For each of 10 films with (100) faces that contain chlorine, the table gives the electron affinity, minimum direct gap and ionisation energy as calculated with PBEsol in Quantum ESPRESSO.

| crystal | crystal structure | film | electron affinity (eV) | minimum direct gap (eV) | ionisation energy (eV) |
|---|---|---|---|---|---|
| Cu2AgCl3(100) | I-4m2 | 3.8 Å | 3.7 | 1.17 | 4.9 |
| Al2Ga2P3Cl3(100) | – | 10 Å, P at the surface | 4.2 | 1.49 | 5.5 |
| Zn2NCl(100) | Pna2_1 | 9.1 Å | 3.9 | 1.96 | 5.8 |
| Al2Ga2P2NCl3(100) | – | 10 Å, N at the surface | 4.4 | 2.12 | 6.5 |
| Cs2SnBrCl5(100) | I4mm | 14.8 Å | 4.7 | 2.31 | 7.0 |
| Rb2CdCl4(100) | I4/mmm | 13.0 Å | 3.1 | 3.32 | 6.2 |
| BaSrH2Cl2(100) | – | 9 Å, Sr at the surface | 1.7 | 3.92 | 5.5 |
| ZnCl2(100) | Pna2_1 | 6.4 Å | 3.0 | 4.36 | 7.4 |
| K5Br2Cl3(100) | Immm | 4.5 Å | 1.5 | 4.44 | 5.9 |
| Mg3H2Cl2F2(100) | – | 7 Å, F at the surface | 2.0 | 4.62 | 6.6 |

Extremes of minimum direct gap: maximum 4.62 eV (Mg3H2Cl2F2(100)), minimum 1.17 eV (Cu2AgCl3(100)). The table shows a broad inverse relation between minimum direct gap and electron affinity: a larger minimum direct gap usually accompanies a smaller electron affinity. The trend does not hold for Cs2SnBrCl5(100) relative to Cu2AgCl3(100): minimum direct gap 2.31 eV against 1.17 eV, electron affinity 4.7 eV against 3.7 eV. The crystal with the larger minimum direct gap thus has the larger electron affinity.